**Computed shear modulus, formation energy and bulk modulus for crystals that contain indium**

Here are 8 crystals that contain indium, each with its shear modulus, formation energy and bulk modulus as calculated with MACE-MPA-0 in MACE.

| crystal | shear modulus (GPa) | formation energy (eV/atom) | bulk modulus (GPa) |
|---|---|---|---|
| In5SbAs4 (R3m) | 18.7 | −0.21 | 48.2 |
| In6Sb5N (P31m) | 19.6 | −0.04 | 48.0 |
| In6As5P (Cm) | 21.8 | −0.24 | 55.4 |
| Al2InP2N (Pm) | 37.7 | −0.47 | 92.2 |
| In2Si3O9 (P6_3/mcm) | 44.4 | −2.45 | 132.5 |
| Cr4InAuSe8 (F-43m) | 18.0 | −0.49 | 65.3 |
| Ga5In3N8 (Pm) | 71.7 | −0.30 | 127.2 |
| In4SbAs3 (P-43m) | 18.6 | −0.20 | 47.5 |

As a rule, a higher bulk modulus comes with a lower formation energy here, with some exceptions. Ga5In3N8 and Cr4InAuSe8 go against this. Ga5In3N8 has the higher bulk modulus (127.2 GPa against 65.3 GPa), yet its formation energy is higher (−0.30 eV/atom against −0.49 eV/atom). By formation energy, In6Sb5N comes out on top with −0.04 eV/atom and In2Si3O9 at the bottom with −2.45 eV/atom.